For 6 crystals that contain tungsten, we calculated the mean nearest-neighbour distance and basal-plane lattice thermal conductivity at 300 K with rVV10, using VASP, and gathered the results in the table.

| crystal | mean nearest-neighbour distance (Å) | basal-plane lattice thermal conductivity at 300 K (W/(m K)) |
|---|---|---|
| WTe2 (P6_3/mmc) | 2.774 | 19.4 |
| WTe2 (R3m) | 2.774 | 20.2 |
| WSe2 (P6_3mc) | 2.580 | 40.3 |
| WSe2 (P6_3/mmc) | 2.580 | 44.2 |
| WS2 (R3m) | 2.443 | 152.7 |
| WS2 (P6_3/mmc) | 2.443 | 159.7 |

No crystal in the table exceeds the basal-plane lattice thermal conductivity at 300 K of WS2 (P6_3/mmc), at 159.7 W/(m K), and none falls below that of WTe2 (P6_3/mmc), at 19.4 W/(m K). Here basal-plane lattice thermal conductivity at 300 K and mean nearest-neighbour distance pull in opposite directions. Where the basal-plane lattice thermal conductivity at 300 K is higher, the mean nearest-neighbour distance is usually smaller. Down the group, the basal-plane lattice thermal conductivity at 300 K drops steadily: WS2 (P6_3/mmc) 159.7 W/(m K), WSe2 (P6_3/mmc) 44.2 W/(m K), WTe2 (P6_3/mmc) 19.4 W/(m K).